UPET calculations with PET-OMat-S gave the mean nearest-neighbour distance and density of the 9 crystals that contain phosphorus set out in the table. The column of mean atomic mass comes from the chemical formula, not from the calculations.

| crystal | mean nearest-neighbour distance (Å) | mean atomic mass (u) | density (g/cm³) |
|---|---|---|---|
| TaP (rock salt) | 2.53 | 106 | 10.88 |
| Ti2SnP (P6_3/mmc) | 2.54 | 61 | 5.62 |
| InBAsP (Pmn2_1) | 2.14 | 58 | 4.98 |
| AlIn3As2P2 (Fmm2) | 2.50 | 73 | 4.60 |
| InPO4 (Pnma) | 1.64 | 35 | 4.49 |
| B5As2P3 (Imm2) | 1.98 | 30 | 3.91 |
| Al3B3SbP2N3 (P31m) | 1.81 | 28 | 3.74 |
| Al4SbAs2P (Cm) | 2.46 | 51 | 3.50 |
| ZnAlPS (R3m) | 2.34 | 39 | 3.14 |

Of the crystals listed, TaP has the highest density, at 10.88 g/cm³, whilst ZnAlPS has the lowest, at 3.14 g/cm³. By and large, the mean atomic mass rises with the density. Crystals whose density is higher tend to have a mean atomic mass that is higher.

It does not hold for InPO4 against Al4SbAs2P: density 4.49 g/cm³ against 3.50 g/cm³, but mean atomic mass 35 u against 51 u, so the mean atomic mass of InPO4 is lower. Al4SbAs2P is less dense than InPO4 despite its heavier atoms, because they take up more room (24.4 Å³ per atom against 12.9 Å³). The 4 crystals that contain aluminium have a mean density of 3.75 g/cm³, against 5.98 g/cm³ for the others.